# Table of density and Debye temperature for crystals of space group Cm that contain selenium

Calculated values only: density and Debye temperature of 18 crystals of space group Cm that contain selenium, obtained with LAMMPS at the Stillinger-Weber level.

| crystal | density (g/cm³) | elastic Debye temperature (K) |
|---|---|---|
| Hg5Te4Se | 8.13 | 142.8 |
| ZnHg3Te2SeS | 7.56 | 169.9 |
| ZnCdHg4Te3Se3 | 7.42 | 172.6 |
| Cd3Hg3Te3SeS2 | 6.82 | 186.3 |
| Zn3HgTe3Se | 6.33 | 201.8 |
| ZnCd2HgSe4 | 6.32 | 233.6 |
| Zn3HgTeSe3 | 6.21 | 238.2 |
| Zn3CdHg2Se3S3 | 6.09 | 250.6 |
| Zn2Cd3HgSe6 | 6.08 | 243.2 |
| Zn2HgSeS2 | 5.81 | 263.2 |
| ZnCd5Te3Se3 | 5.80 | 223.7 |
| Cd6Te4SeS | 5.74 | 213.4 |
| ZnCd4Te2Se2S | 5.64 | 234.9 |
| Zn2Cd2TeSe3 | 5.63 | 252.2 |
| ZnCd3Te2SeS | 5.59 | 235.3 |
| Cd5HgSeS5 | 5.47 | 290.9 |
| Zn5CdTe2Se3S | 5.34 | 280.2 |
| Zn5SeS4 | 4.32 | 314.3 |

- The density ranges from 4.32 g/cm³ for Zn5SeS4 to 8.13 g/cm³ for Hg5Te4Se.
- In general, the Debye temperature falls as the density rises, with a few departures.
- Compare Zn3HgTeSe3 with Cd6Te4SeS. The density of Zn3HgTeSe3 is 6.21 g/cm³, that of Cd6Te4SeS 5.74 g/cm³, and yet the Debye temperature of Zn3HgTeSe3 (238.2 K) is higher than that of Cd6Te4SeS (213.4 K).
- Splitting the table, the 11 crystals that contain mercury give a mean density of 6.57 g/cm³, and the remaining ones 5.44 g/cm³.